## Mean nearest-neighbour distance and formation energy for crystals of space group R32

For 14 crystals of space group R32, the mean nearest-neighbour distance and formation energy were calculated in VASP at the PBEsol level and are listed in the table. Not every crystal listed here is known to be possible to make, and some exist only as calculations.

| crystal | mean nearest-neighbour distance (Å) | formation energy (eV/atom) |
|---|---|---|
| BaLa2HfO6 | 2.17 | −3.097 |
| BaHfAl2O6 | 1.99 | −2.991 |
| Y2ZrPbO6 | 2.11 | −2.866 |
| LiBe2BO3F2 | 1.57 | −2.756 |
| ScAl2BiO6 | 1.95 | −2.711 |
| Ta2InCuO6 | 2.07 | −2.054 |
| NaLiBi2O6 | 2.08 | −1.210 |
| KLiBi2O6 | 2.15 | −1.165 |
| RbLiBi2O6 | 2.18 | −1.121 |
| KLiNb2Se6 | 2.58 | −0.727 |
| Hf3Nb3Si2 | 2.66 | −0.332 |
| Mg5Pb | 3.19 | −0.035 |
| Y2Mg | 3.37 | 0.036 |
| CoOs5 | 2.63 | 0.050 |

The mean nearest-neighbour distance is largest for Y2Mg and smallest for LiBe2BO3F2, with values of 3.37 Å and 1.57 Å. Sorting by formation energy roughly sorts by mean nearest-neighbour distance too: a higher formation energy mostly goes with a larger mean nearest-neighbour distance. ScAl2BiO6 goes against this tendency. Its formation energy is higher than that of BaLa2HfO6 (−2.711 eV/atom against −3.097 eV/atom), yet its mean nearest-neighbour distance is smaller (1.95 Å against 2.17 Å). The mean nearest-neighbour distance increases step by step down the group: NaLiBi2O6 2.08 Å, KLiBi2O6 2.15 Å, RbLiBi2O6 2.18 Å.